## Crystals of space group R3m: effective electron mass and minimum direct gap

The following table collects calculated effective electron mass and minimum direct gap for 11 crystals of space group R3m. We obtain them with PBE in FLEUR MaX-R8.1. We use crystal structures that PBEsol relaxed beforehand.

```
crystal   electron mass (mₑ)  minimum direct gap (eV)
YAlAsP                 0.587                    1.664
BeHgS2                 0.150                    0.911
BaSrIN                 0.545                    1.557
AlBiO3                 0.306                    2.962
MgCdS2                 0.198                    1.967
Ga2AsP                 0.088                    1.028
Sr2ClF3                0.502                    6.073
NaAsTeSe               0.128                    1.240
Zn4PbS5                0.968                    1.309
CoAgAsCl               0.526                    0.654
BaSrAsI                0.431                    1.339
```

The smallest minimum direct gap belongs to CoAgAsCl (0.654 eV), the largest minimum direct gap to Sr2ClF3 (6.073 eV). The data give no clear link between the minimum direct gap and the effective electron mass. Splitting the table, we find a mean minimum direct gap of 2.990 eV for the 3 crystals that contain strontium and of 1.467 eV for all others.